For 9 crystals of three elements, the mean nearest-neighbour distance and density given below were calculated with PET-OMat-S, using UPET 0.3.1. The column of mean atomic mass depends only on the formula of each crystal, not on the calculations.

| crystal | structure | mean nearest-neighbour distance (Å) | density (g/cm³) | mean atomic mass (u) |
|---|---|---|---|---|
| Li7NbO6 | R3 | 1.938 | 2.970 | 16.96 |
| Ga2SeS | Pmn2_1 | 2.422 | 4.103 | 62.62 |
| Mg2CdO3 | P3m1 | 2.023 | 4.207 | 34.84 |
| NiPdGe2 | Pmc2_1 | 2.426 | 8.528 | 77.59 |
| CrWO6 | P4/n | 1.731 | 4.848 | 41.48 |
| Ta2Si3Ge | F222 | 2.553 | 8.697 | 86.46 |
| KAlGe | P4/nmm | 2.888 | 2.926 | 46.24 |
| La3TiO6 | P-62m | 2.146 | 4.565 | 56.06 |
| PdPt3Se8 | R-3 | 2.580 | 8.998 | 110.29 |

Crystals with a higher mean atomic mass generally have a larger mean nearest-neighbour distance as well. Contrary to this tendency, the mean nearest-neighbour distance of NiPdGe2 (2.426 Å) is smaller than that of KAlGe (2.888 Å), even though the mean atomic mass of NiPdGe2 (77.59 u) is higher than that of KAlGe (46.24 u). Of the crystals listed, KAlGe has the largest mean nearest-neighbour distance (2.888 Å) and CrWO6 the smallest (1.731 Å).